# Point defects in crystals that contain arsenic: outward shift of the neighbours, density of states near the Fermi level and defect formation energy

The table lists the outward shift of the neighbours, density of states near the Fermi level and defect formation energy of 7 point defects in crystals that contain arsenic. All values were calculated with r2SCAN in the unnamed plane-wave code.

\begin{tabular}{lrrrrr}
\hline
crystal & crystal structure & defect & mean outward shift of neighbours (Å) & DOS within 0.4 eV of the Fermi level (states/eV per atom) & defect formation energy (eV) \\
\hline
Nb2AsP & Imm2 & P-on-As antisite, +2\% biaxial strain in the (001) plane, cell of 36 atoms & -0.045 & 0.25 & -0.48 \\
Ga4Sb2AsP & Cm & Ga-on-Sb antisite (site 1 of 2), cell of 32 atoms & -0.163 & 0.14 & 1.19 \\
BaPd2As2 & P4/mmm & As-on-Pd antisite, cell of 30 atoms & 0.173 & 0.35 & 1.49 \\
Hg2AsI & R3m & Hg-on-I antisite, cell of 28 atoms & 0.031 & 0.20 & 2.17 \\
Ga4In2Sb5As & Pm & Sb vacancy (site 2 of 5), cell of 23 atoms & -0.124 & 0.15 & 2.98 \\
La2Al2GaAs & Imm2 & La-on-Ga antisite, cell of 30 atoms & 0.021 & 0.40 & 3.68 \\
Y8SbAs3Te4 & R-3m & Sb-on-Y antisite (next to 3 As and 3 Te), cell of 32 atoms & 0.110 & 0.36 & 3.82 \\
\hline
\end{tabular}

The largest outward shift of the neighbours in the table belongs to the As-on-Pd antisite in BaPd2As2 (0.173 Å). The smallest outward shift of the neighbours belongs to the Ga-on-Sb antisite in Ga4Sb2AsP (-0.163 Å). The outward shift of the neighbours largely follows the density of states near the Fermi level. Crystals with a higher density of states near the Fermi level mostly show a larger outward shift of the neighbours. The La-on-Ga antisite in La2Al2GaAs and the As-on-Pd antisite in BaPd2As2 go against this trend. The density of states near the Fermi level of the La-on-Ga antisite in La2Al2GaAs is higher (0.40 states/eV per atom against 0.35 states/eV per atom). Yet its outward shift of the neighbours is smaller: 0.021 Å against 0.173 Å. The 3 crystals that contain gallium have a mean outward shift of the neighbours of -0.089 Å. The others have a mean of 0.067 Å.